## Density and volume per atom computed for crystals of space group Pnnm

Values of density and volume per atom for 9 crystals of space group Pnnm follow. They were calculated with r2SCAN in VASP 6.6.1. The mean atomic mass is not calculated but follows from the formula.

| crystal | mean atomic mass (u) | density (g/cm³) | volume per atom (Å³) |
|---|---|---|---|
| Al2O3 | 20.4 | 2.54 | 13.3 |
| FeB4 | 19.8 | 4.62 | 7.1 |
| FeS2 | 40.0 | 4.93 | 13.5 |
| Zr2B | 64.4 | 5.74 | 18.6 |
| WSi2 | 80.0 | 6.86 | 19.4 |
| SnO2 | 50.2 | 6.88 | 12.1 |
| RuAs2 | 83.6 | 8.23 | 16.9 |
| RuSb2 | 114.9 | 8.88 | 21.5 |
| PtSb2 | 146.2 | 10.21 | 23.8 |

Mean atomic mass and volume per atom tend to rise together. Compared with Al2O3, SnO2 has the higher mean atomic mass (50.2 u against 20.4 u), yet its volume per atom of 12.1 Å³ is smaller than the 13.3 Å³ of Al2O3. The largest volume per atom belongs to PtSb2, at 23.8 Å³. The smallest volume per atom belongs to FeB4, at 7.1 Å³.